Notes on lattice parameter a, formation energy and maximum atomic spin moment in crystals of space group R3

Calculated lattice parameter a, formation energy and maximum atomic spin moment for 12 crystals of space group R3 (PBEsol, GPAW 26.7.0). Mean atomic mass comes straight from the formula, not from the calculations.

| crystal | a (Å) | formation energy (eV/atom) | mean atomic mass (u) | max. spin moment of an atom (μB) |
|---|---|---|---|---|
| InFe3O6 | 5.135 | -1.31 | 37.8 | 3.7 |
| MnFe2BiO6 | 5.263 | -1.22 | 47.2 | 3.8 |
| MnFeRuBiO6 | 5.302 | -1.14 | 51.7 | 3.6 |
| Ti2MnSnO6 | 5.356 | -2.32 | 36.5 | 4.2 |
| Ti2MnPbO6 | 5.375 | -2.31 | 45.4 | 4.3 |
| HfFe2PbO6 | 5.387 | -1.83 | 59.3 | 3.7 |
| Fe2SnPbO6 | 5.390 | -1.30 | 53.4 | 3.7 |
| AlFeBi2O6 | 5.486 | -1.67 | 59.7 | 3.9 |
| MnCdCu2Cl6 | 6.432 | -0.82 | 50.7 | 4.3 |
| AlFeBi2S6 | 6.599 | -0.45 | 69.3 | 3.4 |
| MnCo3Ge3Pb | 6.643 | 0.01 | 82.1 | 2.1 |
| AlFeBi2Se6 | 6.907 | -0.31 | 97.5 | 3.3 |

Most crystals with a higher mean atomic mass have a smaller maximum atomic spin moment, but the trend is not strict. AlFeBi2O6 goes against this: its mean atomic mass is higher than that of InFe3O6 (59.7 u against 37.8 u), yet its maximum atomic spin moment of 3.9 μB is larger than the 3.7 μB of InFe3O6. Moving one element down its group gives AlFeBi2O6 3.9 μB, AlFeBi2S6 3.4 μB, AlFeBi2Se6 3.3 μB, a drop in the maximum atomic spin moment at every step.